Using PBEsol as implemented in GPAW, we computed the maximum gap near the Fermi level and substitution energy of 10 aluminium-doped crystals, and the table shows them side by side.

```
crystal,crystal structure,defect,max. gap near the Fermi level (eV),substitution energy (eV)
Mg5ZnO6,C2/m,"Al-doped, cell of 24 atoms",3.23,2.17
SiC,P6_3mc,"Al-doped, +1% biaxial strain in the (0001) plane, cell of 32 atoms",1.97,1.74
HfSiC2,P3m1,"Al-doped, cell of 36 atoms",0.62,1.19
TiSiC2,P3m1,"Al-doped, cell of 36 atoms",1.04,1.13
CdSe,zinc blende,"Al-doped, cell of 32 atoms",0.51,0.28
Cd2SeS,R3m,"Al-doped, −3% biaxial strain in the (0001) plane, cell of 28 atoms",0.68,-0.13
GaBAs2,R3m,"Al-doped, cell of 28 atoms",0.30,-0.16
GaAs,wurtzite,"Al-doped, cell of 48 atoms",0.56,-0.25
LiGaTe2,I-42d,"Al-doped, cell of 40 atoms",1.71,-0.30
Ge3N4,P6_3/m,"Al-doped, cell of 28 atoms",2.05,-1.04
```

There is no obvious trend linking maximum gap near the Fermi level to substitution energy among these crystals.

Each defect is neutral, and any atom added or removed is taken from or given to the pure element.